### Computed density and volume per atom for a set of crystals of space group Pmmn

Listed in the table are the density and volume per atom of 12 crystals of space group Pmmn, computed with LDA using the VASP code. Do not mistake the mean atomic mass for a computed property, because it comes straight from the formula of each crystal.

```json
[
  {"crystal": "ScAlN2", "density (g/cm³)": 4.32, "mean atomic mass (u)": 24.99, "volume per atom (Å³)": 9.6},
  {"crystal": "ZrHfO4", "density (g/cm³)": 8.66, "mean atomic mass (u)": 55.62, "volume per atom (Å³)": 10.7},
  {"crystal": "ScInN2", "density (g/cm³)": 6.72, "mean atomic mass (u)": 46.95, "volume per atom (Å³)": 11.6},
  {"crystal": "Zr2CN", "density (g/cm³)": 7.15, "mean atomic mass (u)": 52.12, "volume per atom (Å³)": 12.1},
  {"crystal": "YScN2", "density (g/cm³)": 5.39, "mean atomic mass (u)": 40.47, "volume per atom (Å³)": 12.5},
  {"crystal": "ZrTiSi4", "density (g/cm³)": 4.67, "mean atomic mass (u)": 41.91, "volume per atom (Å³)": 14.9},
  {"crystal": "TiBrN", "density (g/cm³)": 4.53, "mean atomic mass (u)": 47.26, "volume per atom (Å³)": 17.3},
  {"crystal": "ZrHfS4", "density (g/cm³)": 5.66, "mean atomic mass (u)": 66.33, "volume per atom (Å³)": 19.5},
  {"crystal": "ZrHfSe4", "density (g/cm³)": 7.16, "mean atomic mass (u)": 97.60, "volume per atom (Å³)": 22.6},
  {"crystal": "MgSn", "density (g/cm³)": 5.13, "mean atomic mass (u)": 71.51, "volume per atom (Å³)": 23.1},
  {"crystal": "K2PtSeS", "density (g/cm³)": 5.35, "mean atomic mass (u)": 76.86, "volume per atom (Å³)": 23.9},
  {"crystal": "InSb", "density (g/cm³)": 7.44, "mean atomic mass (u)": 118.29, "volume per atom (Å³)": 26.4}
]
```

Crystals with a larger volume per atom tend to have a higher mean atomic mass as well, although the trend is not strict. ZrTiSi4 and ZrHfO4 are an example that does not fit. Although the volume per atom of ZrTiSi4 is larger (14.9 Å³, versus 10.7 Å³ for ZrHfO4), its mean atomic mass is lower (41.91 u, versus 55.62 u). We see a further exception when YScN2 is compared with ScInN2. Here YScN2 has the larger volume per atom, 12.5 Å³ against 11.6 Å³ for ScInN2. Its mean atomic mass, however, is lower: 40.47 u for YScN2 and 46.95 u for ScInN2. The volume per atom ranges from 9.6 Å³ for ScAlN2 up to 26.4 Å³ for InSb. In the series ZrHfO4 10.7 Å³, ZrHfS4 19.5 Å³, ZrHfSe4 22.6 Å³, only one element changes, moving down its group of the periodic table, and the volume per atom increases each time. The mean volume per atom is 11.2 Å³ for the 3 crystals that contain scandium and 18.9 Å³ for all other crystals in the table.